Table of crystals that contain sodium with their computed density and mean nearest-neighbour distance

What you see in the table are the density and mean nearest-neighbour distance of 16 crystals that contain sodium, calculated with MACE-MPA-0 using MACE. The mean atomic mass is just the formula's atomic masses averaged, so it is not an output of the calculations.

| crystal | structure | mean atomic mass (u) | density (g/cm³) | mean nearest-neighbour distance (Å) |
|---|---|---|---|---|
| NaLiS2 | P-6m2 | 23.51 | 1.97 | 2.46 |
| K2Na3Ag3Se4 | Cm | 65.56 | 3.74 | 2.78 |
| KNa2PS4 | I-42m | 30.54 | 1.97 | 2.41 |
| NaLiBrCl | R3m | 36.32 | 2.72 | 2.75 |
| Na2NiH4Se2O10 | P-1 | 22.45 | 3.30 | 1.56 |
| NaSrP | P-62m | 47.19 | 3.06 | 3.02 |
| NaMgAs | P4/nmm | 40.74 | 2.91 | 2.81 |
| Na2Ti2Sb2O | I4/mmm | 57.32 | 4.65 | 2.57 |
| K2NaNb3O9 | P3m1 | 34.93 | 4.29 | 2.07 |
| Na4H3F | P4/mmm | 14.25 | 1.73 | 2.34 |
| Na5In3O4 | Pmm2 | 43.62 | 3.96 | 2.26 |
| Na4Br3Cl | Pm-3m | 45.89 | 2.86 | 2.99 |
| NaIn | R-3m | 68.91 | 4.07 | 3.38 |
| NaCu2Br3 | Cmcm | 64.97 | 3.95 | 2.60 |
| NaTiNb2O6 | P4/mmm | 35.27 | 4.55 | 2.16 |
| Na2Se | P6_3/mmc | 41.65 | 2.95 | 2.97 |

Roughly speaking, the crystals that have the larger mean nearest-neighbour distance are also the ones with the higher mean atomic mass, though there are exceptions. Not every pair fits. For NaMgAs the mean nearest-neighbour distance is 2.81 Å and for Na2Ti2Sb2O it is 2.57 Å, so NaMgAs is ahead there. Its mean atomic mass, however, is lower: 40.74 u for NaMgAs, 57.32 u for Na2Ti2Sb2O. The same thing happens with Na2Se and NaCu2Br3. Na2Se has a larger mean nearest-neighbour distance than NaCu2Br3 (2.97 Å versus 2.60 Å), and still its mean atomic mass is lower, 41.65 u compared with 64.97 u. The mean nearest-neighbour distance spans from 1.56 Å for Na2NiH4Se2O10 up to 3.38 Å for NaIn. Take K2Na3Ag3Se4 and NaMgAs, with mean nearest-neighbour distance values of 2.78 Å and 2.81 Å. Those are nearly the same, but the mean atomic mass comes out as 65.56 u for K2Na3Ag3Se4 and 40.74 u for NaMgAs.